**Calculated maximum shift of a host atom, outward shift of the neighbours and defect formation energy of cobalt vacancies in crystals that contain cobalt**

For 13 cobalt vacancies in crystals that contain cobalt I computed the maximum shift of a host atom, outward shift of the neighbours and defect formation energy with PET-OMat-S. The calculations were carried out in UPET 0.3.1, and the table summarizes the results.

```
crystal	crystal structure	defect	max. shift of a host atom (Å)	mean outward shift of neighbours (Å)	defect formation energy (eV)
ScCo2	cubic Laves	Co vacancy, cell of 23 atoms	0.02	-0.01	1.991
BeCo	CsCl type	Co vacancy, cell of 31 atoms	0.02	-0.01	1.677
Fe2Co3Cu3	P4mm	Co vacancy (next to 4 Co, 4 Cu and 4 Fe), cell of 31 atoms	0.04	-0.02	1.492
MnCo2Ni	Pmm2	Co vacancy (next to 6 Co, 4 Mn and 2 Ni), cell of 31 atoms	0.05	-0.02	1.804
Al3CoNiIr	P4mm	Co vacancy, cell of 23 atoms	0.06	-0.02	1.199
Zr2Co2SbP	R3m	Co vacancy (next to 1 P, 3 Sb and 4 Zr), cell of 23 atoms	0.16	-0.04	1.243
Al2CoCu	P4/mmm	Co vacancy, cell of 31 atoms	0.06	-0.06	1.022
VAlCo2	Heusler	Co vacancy, cell of 31 atoms	0.09	-0.06	1.627
Al5Co2Cu2Pt	P4mm	Co vacancy (site 2 of 2), cell of 39 atoms	0.07	-0.06	1.128
LaCo2B2	I4/mmm	Co vacancy, cell of 24 atoms	0.14	-0.07	3.191
Co3NiSi8	I4/mmm	Co vacancy (site 2 of 2), cell of 23 atoms	0.10	-0.07	2.618
Fe6Co5Ni	Pmmm	Co vacancy (site 1 of 3), cell of 23 atoms	0.11	-0.10	1.511
Co2Ni3Si10	R-3m	Co vacancy, cell of 44 atoms	0.20	-0.11	2.771
```

Across this set, the outward shift of the neighbours does not follow the defect formation energy in any clear way. The crystals the Co vacancy in Fe2Co3Cu3 and the Co vacancy in Fe6Co5Ni have nearly the same defect formation energy, 1.492 eV and 1.511 eV, yet their outward shifts of the neighbours differ clearly, -0.02 Å against -0.10 Å. In this set, the defect formation energy is highest for the Co vacancy in LaCo2B2 and lowest for the Co vacancy in Al2CoCu, at 3.191 eV and 1.022 eV respectively. I considered neutral defects only, with energies given relative to the pure elements as the reservoirs for added or removed atoms.